Below are the maximum atomic spin moment and volume per atom of 9 crystals of space group P2/m that contain copper. The calculations used PBEsol as implemented in VASP. Mean atomic masses need no calculation of the kind above. They are read off the chemical formula.

| crystal | max. spin moment of an atom (μB) | mean atomic mass (u) | volume per atom (Å³) |
|---|---|---|---|
| AlCo3Cu | 1.59 | 53.47 | 11.160 |
| CoCu5 | 1.33 | 62.78 | 11.164 |
| VCuI2F | 2.42 | 77.46 | 22.437 |
| CoCuPd2O4 | 0.45 | 49.91 | 10.514 |
| NiCu | 0.41 | 61.12 | 10.802 |
| Co4NiCu2Ir | 1.72 | 76.72 | 11.240 |
| Co4NiCu2Ru | 1.67 | 65.32 | 11.096 |
| CoNi2Cu | 1.63 | 59.97 | 10.610 |
| Co4CuPdPt2 | 1.80 | 99.48 | 12.488 |

The volume per atom ranges from 10.514 Å³ for CoCuPd2O4 to 22.437 Å³ for VCuI2F. Crystals with a larger volume per atom mostly have a higher mean atomic mass as well. The tendency does not hold for AlCo3Cu and NiCu. Although AlCo3Cu has a larger volume per atom (11.160 Å³ against 10.802 Å³), its mean atomic mass of 53.47 u is lower than the 61.12 u of NiCu. The volume per atom hardly separates AlCo3Cu (11.160 Å³) from Co4NiCu2Ir (11.240 Å³). Their mean atomic masses, 53.47 u and 76.72 u, are clearly apart.